The table below lists ionisation energy, minimum direct gap and electron affinity for 7 films that contain boron, all calculated with PBEsol in SIESTA. The crystal structures had been relaxed with PBE before these calculations.

| crystal | crystal structure | film | ionisation energy (eV) | minimum direct gap (eV) | electron affinity (eV) |
|---|---|---|---|---|---|
| AlBN2(010) | Cm | 5.4 Å | 5.11 | 2.3 | 2.957 |
| BN(11-20) | wurtzite | 6.4 Å | 6.54 | 3.9 | 2.998 |
| NbBO4(110) | I4_1/amd | 4.4 Å | 7.72 | 2.5 | 5.331 |
| Al3B2As3P2(11-20) | R3m | 7.5 Å | 5.21 | 1.0 | 4.398 |
| LiBC(11-20) | P6_3/mmc | 6.9 Å | 4.44 | 1.0 | 3.405 |
| YInB2N4(010) | Cm | 5.8 Å | 4.23 | 0.8 | 3.430 |
| InBPN(11-20) | R3m | 8.5 Å | 4.72 | 0.2 | 4.554 |

In general, a larger minimum direct gap comes with a higher ionisation energy in this table. An exception shows up with AlBN2(010), whose minimum direct gap of 2.3 eV is larger than that of Al3B2As3P2(11-20) (1.0 eV). Its ionisation energy, 5.11 eV, is nonetheless lower than the 5.21 eV of Al3B2As3P2(11-20). Of all entries, BN(11-20) shows the largest minimum direct gap, 3.9 eV, and InBPN(11-20) the smallest, 0.2 eV.